Here are 19 aluminium vacancies in crystals that contain aluminium. The outward shift of the neighbours and defect formation energy in each row come from PBE calculations run in the unnamed code.

<table>
<tr><th>crystal</th><th>crystal structure</th><th>defect</th><th>mean outward shift of neighbours (Å)</th><th>defect formation energy (eV)</th></tr>
<tr><td>Zn2Al5</td><td>C2/m</td><td>Al vacancy (next to 10 Al and 2 Zn), cell of 34 atoms</td><td>−0.05</td><td>0.52</td></tr>
<tr><td>AlAg</td><td>R-3m</td><td>Al vacancy, cell of 31 atoms</td><td>−0.02</td><td>0.59</td></tr>
<tr><td>AlCu</td><td>R-3m</td><td>Al vacancy, cell of 31 atoms</td><td>−0.02</td><td>0.89</td></tr>
<tr><td>Al3NiCu2</td><td>P2/m</td><td>Al vacancy (next to 6 Cu and 2 Ni), cell of 23 atoms</td><td>−0.17</td><td>0.96</td></tr>
<tr><td>VAl3</td><td>I4/mmm</td><td>Al vacancy (site 2 of 2), cell of 35 atoms</td><td>−0.06</td><td>1.82</td></tr>
<tr><td>AlGaIn2Sb4</td><td>Cm</td><td>Al vacancy, cell of 31 atoms</td><td>−0.31</td><td>2.30</td></tr>
<tr><td>Al4Ni3</td><td>C2/m</td><td>Al vacancy (site 1 of 2), cell of 34 atoms</td><td>−0.07</td><td>2.35</td></tr>
<tr><td>Al2CoNi</td><td>P4/mmm</td><td>Al vacancy, cell of 31 atoms</td><td>−0.02</td><td>2.79</td></tr>
<tr><td>Y3Ti3Al2C2</td><td>P4mm</td><td>Al vacancy (8-fold site), cell of 29 atoms</td><td>0.01</td><td>3.03</td></tr>
<tr><td>MnAl2O4</td><td>spinel</td><td>Al vacancy, cell of 55 atoms</td><td>0.29</td><td>6.38</td></tr>
<tr><td>Sc3AlN4</td><td>C2/m</td><td>Al vacancy, cell of 31 atoms</td><td>0.18</td><td>7.30</td></tr>
<tr><td>AlGaIn2N4</td><td>P3m1</td><td>Al vacancy, cell of 31 atoms</td><td>0.33</td><td>7.93</td></tr>
<tr><td>TaNbAl2N4O2</td><td>P1</td><td>Al vacancy (site 1 of 2), cell of 29 atoms</td><td>0.21</td><td>10.28</td></tr>
<tr><td>ZnAlInO4</td><td>R3m</td><td>Al vacancy, cell of 48 atoms</td><td>0.31</td><td>10.49</td></tr>
<tr><td>Al3InO6</td><td>R3</td><td>Al vacancy (site 1 of 3), cell of 39 atoms</td><td>0.22</td><td>11.21</td></tr>
<tr><td>MgAlInO4</td><td>R3m</td><td>Al vacancy, cell of 27 atoms</td><td>0.21</td><td>11.22</td></tr>
<tr><td>Sc2AlGaO6</td><td>R3</td><td>Al vacancy, cell of 39 atoms</td><td>0.25</td><td>11.34</td></tr>
<tr><td>TaNbAl2O8</td><td>Pnc2</td><td>Al vacancy (site 2 of 2), cell of 47 atoms</td><td>0.18</td><td>11.47</td></tr>
<tr><td>AlGa3O6</td><td>Cm</td><td>Al vacancy, cell of 39 atoms</td><td>0.25</td><td>11.87</td></tr>
</table>

The defect formation energy ranges from 0.52 eV for the Al vacancy in Zn2Al5 up to 11.87 eV for the Al vacancy in AlGa3O6. Crystals with a larger outward shift of the neighbours mostly have a higher defect formation energy too. The Al vacancy in MnAl2O4 and the Al vacancy in TaNbAl2O8 go against this. The Al vacancy in MnAl2O4 has the larger outward shift of the neighbours, 0.29 Å to 0.18 Å, while its defect formation energy of 6.38 eV is lower than the 11.47 eV of the Al vacancy in TaNbAl2O8. A further exception is the Al vacancy in Zn2Al5 compared with the Al vacancy in AlGaIn2Sb4. By outward shift of the neighbours, the Al vacancy in Zn2Al5 comes out ahead with −0.05 Å against −0.31 Å. Its defect formation energy is nonetheless lower, 0.52 eV against 2.30 eV. Averaged over the 8 crystals that contain oxygen, the defect formation energy is 10.53 eV. Over the remaining ones it is 2.77 eV.

Neutral defects only, with atoms exchanged with the pure elements.